## Summary of mean nearest-neighbour distance, work function, surface energy and density of states near the Fermi level in films that contain platinum

Below are 15 films that contain platinum with their mean nearest-neighbour distance, work function, surface energy and density of states near the Fermi level, all computed at the PBE level using GPAW.

| crystal | crystal structure | film | mean nearest-neighbour distance (Å) | work function (eV) | surface energy (J/m²) | DOS within 0.2 eV of the Fermi level (states/eV per atom) |
|---|---|---|---|---|---|---|
| TiPtSi2(100) | Pmn2_1 | 4.0 Å | 2.4691 | 4.56 | 1.11 | 0.574 |
| Pt2Si3(0001) | P6_3/mmc | 18.2 Å | 2.4621 | 4.32 | 1.11 | 0.331 |
| NiPtSi2(010) | Pmn2_1 | 10.8 Å | 2.3516 | 4.86 | 1.72 | 0.353 |
| CoPtW2P2(100) | Pmn2_1 | 4.0 Å | 2.3602 | 4.97 | 1.80 | 1.042 |
| NiPtGe2(010) | Pmc2_1 | 12.1 Å | 2.4204 | 4.69 | 1.55 | 0.526 |
| PtW(101) | P4/mmm | 11.4 Å | 2.7083 | 5.17 | 2.22 | 0.964 |
| PtGe2(010) | Pnnm | 12.6 Å | 2.5110 | 4.55 | 1.02 | 0.445 |
| Ca2ZnPt(010) | Amm2 | 4.2 Å | 2.7013 | 2.73 | 0.61 | 0.375 |
| MnGaFePt(110) | F-43m | 8.5 Å | 2.5687 | 4.69 | 1.60 | 0.994 |
| LaPt2Si2(100) | P4/nmm | 4.3 Å | 2.5454 | 3.92 | 1.23 | 0.721 |
| Pt2SiGe(100) | Pmma | 9.9 Å | 2.4740 | 4.75 | 0.55 | 0.185 |
| LaPt2SiGe(100) | P4/nmm | 4.4 Å | 2.5589 | 4.08 | 1.14 | 0.748 |
| PtSn2(111) | fluorite | 11.3 Å | 2.7853 | 4.13 | 0.48 | 0.436 |
| Al6CuPt2(10-10) | P-3m1 | 7.2 Å | 2.4771 | 4.37 | 1.50 | 0.442 |
| VPt2(010) | Immm | 9.5 Å | 2.6596 | 4.76 | 2.65 | 1.198 |

In this set, the work function is largest for PtW(101) (5.17 eV) and smallest for Ca2ZnPt(010) (2.73 eV). Broadly, a higher surface energy goes with a larger work function in this set. Despite a surface energy of 1.23 J/m², higher than the 0.55 J/m² of Pt2SiGe(100), LaPt2Si2(100) has a work function of 3.92 eV, which is smaller than the 4.75 eV of Pt2SiGe(100). Another exception is LaPt2SiGe(100). Compared with PtGe2(010), it has a higher surface energy, 1.14 J/m² against 1.02 J/m², yet a work function that is smaller, 4.08 eV against 4.55 eV.